For 15 selenium vacancies, the defect formation energy, outward shift of the neighbours and maximum shift of a host atom were calculated with PET-OMat-S+D3(BJ) in UPET, and the table gathers the results.

| crystal | crystal structure | defect | defect formation energy (eV) | mean outward shift of neighbours (Å) | max. shift of a host atom (Å) |
|---|---|---|---|---|---|
| ZrHf3Se8 | P-3m1 | Se vacancy (site 2 of 4), cell of 35 atoms | 3.415 | 0.27 | 0.293 |
| HfSeS | Pm | Se vacancy (site 4 of 4), cell of 23 atoms | 3.565 | 0.03 | 0.047 |
| Mo4TeSe4S3 | Pm | Se vacancy (site 1 of 4), cell of 23 atoms | 2.954 | 0.01 | 0.065 |
| SiSe2 | P2_1/c | Se vacancy (site 4 of 4), cell of 23 atoms | 1.266 | 0.00 | 0.519 |
| Mo4SeS7 | P3m1 | Se vacancy, cell of 47 atoms | 2.837 | -0.01 | 0.039 |
| WSe2 | P6_3/mmc | Se vacancy, −4.5% biaxial strain in the (0001) plane, cell of 23 atoms | 2.751 | -0.06 | 0.066 |
| BiSb3Te3Se3 | R3m | Se vacancy (next to 3 Sb), cell of 29 atoms | 1.784 | -0.06 | 0.176 |
| Sb2Te2Se | R-3m | Se vacancy, +2% biaxial strain in the (0001) plane, cell of 34 atoms | 1.930 | -0.08 | 0.162 |
| Ga2CdSe4 | I-4 | Se vacancy, +3% biaxial strain in the (001) plane, cell of 34 atoms | 2.427 | -0.20 | 0.650 |
| GaInSe2 | – | Se vacancy (next to 3 Ga), sheet, cell of 35 atoms | 2.924 | -0.24 | 0.273 |
| Ga2SeS | P6_3mc | Se vacancy, −1.5% biaxial strain in the (0001) plane, cell of 31 atoms | 2.388 | -0.27 | 0.294 |
| Ga8Se7S | P1 | Se vacancy (site 6 of 7), cell of 31 atoms | 2.822 | -0.28 | 0.314 |
| MgCd4Se5 | R3m | Se vacancy (site 1 of 5), cell of 29 atoms | 2.913 | -0.29 | 0.720 |
| MgZn6Te2Se5 | R3m | Se vacancy (site 5 of 5), cell of 41 atoms | 3.580 | -0.30 | 0.802 |
| ZnCd4TeSe4 | R3m | Se vacancy (site 3 of 4), cell of 29 atoms | 2.595 | -0.35 | 0.691 |

Sorting the table by maximum shift of a host atom reveals a broad trend: crystals with a larger maximum shift of a host atom mostly have a smaller outward shift of the neighbours. The rule does not hold for every pair. The Se vacancy in ZrHf3Se8 has a larger maximum shift of a host atom than the Se vacancy in Mo4SeS7 (0.293 Å against 0.039 Å), yet a larger outward shift of the neighbours (0.27 Å against -0.01 Å). The Se vacancy in SiSe2 and the Se vacancy in Sb2Te2Se break the pattern as well. At 0.519 Å, the Se vacancy in SiSe2 has the larger maximum shift of a host atom of the two, compared with 0.162 Å for the Se vacancy in Sb2Te2Se, and its outward shift of the neighbours is nevertheless larger, at 0.00 Å against -0.08 Å. A mean maximum shift of a host atom of 0.687 Å for the 3 crystals that contain cadmium stands against 0.254 Å for all the others. The maximum shift of a host atom of the Se vacancy in ZrHf3Se8 is 0.293 Å, almost that of the Se vacancy in Ga2SeS, 0.294 Å. Their outward shifts of the neighbours, 0.27 Å and -0.27 Å, are clearly apart. The largest maximum shift of a host atom in the table belongs to the Se vacancy in MgZn6Te2Se5, at 0.802 Å, and the smallest maximum shift of a host atom to the Se vacancy in Mo4SeS7, at 0.039 Å.